The table below lists the density of states at the Fermi level, maximum zone-centre phonon frequency without LO shift and Fermi velocity of 6 crystals that contain silicon, calculated with revPBE in SIESTA 5.4.2.

| crystal | structure | DOS at the Fermi level (states/eV per atom) | max. phonon at Γ, no LO shift (cm⁻¹) | mean Fermi velocity (×10⁵ m/s) |
|---|---|---|---|---|
| SiSn | rock salt | 0.55 | 175 | 12.8 |
| NiSi2 | fluorite | 0.31 | 313 | 7.0 |
| TiSi | rock salt | 0.28 | 385 | 3.2 |
| InSi | rock salt | 0.53 | 191 | 11.8 |
| SiGe | rock salt | 0.47 | 188 | 13.8 |
| SiPb | rock salt | 0.62 | 169 | 13.1 |

On the whole, the maximum zone-centre phonon frequency without LO shift tends to fall as the Fermi velocity rises. For SiGe and SiSn the pattern is reversed: SiGe has the higher Fermi velocity (13.8 ×10⁵ m/s vs 12.8 ×10⁵ m/s) but the higher maximum zone-centre phonon frequency without LO shift (188 cm⁻¹ vs 175 cm⁻¹).